Below are 12 crystals of space group P-6m2. For each one, the table gives volume per atom and effective electron mass. The values come from r2SCAN calculations in GPAW.

\begin{tabular}{lrr}
\hline
crystal & volume per atom (Å³) & electron mass (mₑ) \\
\hline
Ca2PBr & 31.75 & 0.3 \\
BeIn2P2S & 22.73 & 0.4 \\
RbZnCO3F & 13.22 & 0.4 \\
CsCdCO3F & 15.65 & 0.4 \\
Ba2TlPCl2 & 35.05 & 0.4 \\
SiC & 11.00 & 0.4 \\
RbSrCO3F & 16.54 & 0.6 \\
Cs3Br2F & 40.71 & 0.4 \\
CaZnO2 & 13.95 & 0.2 \\
Ag2SnPbO4 & 16.70 & 0.5 \\
Mg4As2Se & 27.25 & 0.2 \\
RbCdCO3F & 14.51 & 0.4 \\
\hline
\end{tabular}

The largest volume per atom in the table belongs to Cs3Br2F. The smallest belongs to SiC. Sorting by volume per atom gives no clear order in effective electron mass. The two look unrelated in this set. Consider the 6 crystals that contain oxygen. On average their volume per atom is 15.09 Å³. The remaining crystals average 28.08 Å³.